# Calculated transverse speed of sound and estimated Vickers hardness: crystals that contain aluminium

Calculated transverse speed of sound and estimated Vickers hardness are given here for 9 crystals that contain aluminium. The method is SevenNet-0, and the program is SevenNet 0.13.0.

```
crystal,structure,transverse speed of sound (km/s),estimated Vickers hardness (GPa)
Al2In4Sb5P,P3m1,1.594,2
Al2In3As5,Cm,2.144,3
AlIn2AsP2,P3m1,2.274,3
AlIn3BP5,Cm,2.506,4
Al7Sb2P5,R3m,3.019,4
Al2Ga3InP6,P3m1,2.829,4
Al2In3AsP4,Cm,2.682,4
Al6SbAs4P,Cm,2.900,5
Al6SbAsP4,Cm,3.351,5
```

Where the transverse speed of sound is higher, the estimated Vickers hardness is usually higher too. Compare Al7Sb2P5 with Al6SbAs4P. The transverse speed of sound of Al7Sb2P5 is higher: 3.019 km/s against 2.900 km/s. The estimated Vickers hardness of Al7Sb2P5 is lower: 4 GPa against 5 GPa.